The table below lists the Fermi velocity and density of states near the Fermi level of 6 crystals of the Cu3Au type that contain nickel, as they were calculated with PBEsol in FLEUR MaX-R8.1. The atomic positions and cells had been relaxed with r2SCAN before the present calculations were made. No calculation was needed for the mean atomic mass, which was obtained from the formula of each crystal.

| crystal | mean atomic mass (u) | mean Fermi velocity (×10⁵ m/s) | DOS within 0.2 eV of the Fermi level (states/eV per atom) |
|---|---|---|---|
| Ni3Pt | 92.8 | 2.55 | 1.63 |
| NiPt3 | 161.0 | 2.92 | 1.62 |
| CoNi3 | 58.8 | 2.19 | 1.54 |
| Ni3Sn | 73.7 | 1.46 | 0.71 |
| Ni3Ge | 62.2 | 1.44 | 0.60 |
| TiNi3 | 56.0 | 1.95 | 0.46 |

Crystals with a higher density of states near the Fermi level tended to have a higher Fermi velocity as well. This did not hold for Ni3Pt and NiPt3. The density of states near the Fermi level of Ni3Pt was higher (1.63 states/eV per atom against 1.62 states/eV per atom), while its Fermi velocity was lower (2.55 ×10⁵ m/s against 2.92 ×10⁵ m/s). The highest Fermi velocity in the table was that of NiPt3, 2.92 ×10⁵ m/s, and the lowest was that of Ni3Ge, 1.44 ×10⁵ m/s.